Lattice parameter a, formation energy and minimum direct gap computed for crystals of space group P4_2/mcm

For 8 crystals of space group P4_2/mcm, the lattice parameter a, formation energy and minimum direct gap were calculated at the PBEsol level using VASP 6.6.1. The results are collected in the following table.

| crystal | a (Å) | formation energy (eV/atom) | minimum direct gap (eV) |
|---|---|---|---|
| Sc2O3 | 4.9834 | -3.2364 | 0.46 |
| Y2O3 | 5.3061 | -3.3665 | 0.52 |
| Cs2TiAg2Te4 | 6.4127 | -0.7179 | 1.16 |
| Cs2TiAg2Se4 | 6.1254 | -0.9489 | 1.59 |
| Cs2TiAg2S4 | 5.9330 | -1.0487 | 1.84 |
| KSbF6 | 5.2465 | -2.5856 | 5.03 |
| KNbF6 | 5.2614 | -3.1846 | 5.58 |
| KTaF6 | 5.2727 | -3.2618 | 6.39 |

- The minimum direct gap and the lattice parameter a show no clear relation in this table.
- Consider Cs2TiAg2S4 1.84 eV, Cs2TiAg2Se4 1.59 eV, Cs2TiAg2Te4 1.16 eV. Only one element is exchanged, each time for the next one down the group, and the minimum direct gap falls every time.
- The largest minimum direct gap in the table belongs to KTaF6, with 6.39 eV. The smallest belongs to Sc2O3, with 0.46 eV.
- Split the table into the 3 crystals that contain potassium and the rest. The mean minimum direct gap is 5.67 eV for the first group and 1.11 eV for the second.

Calculations of this type do not establish that all of these crystals can be made, and some have never been more than a model.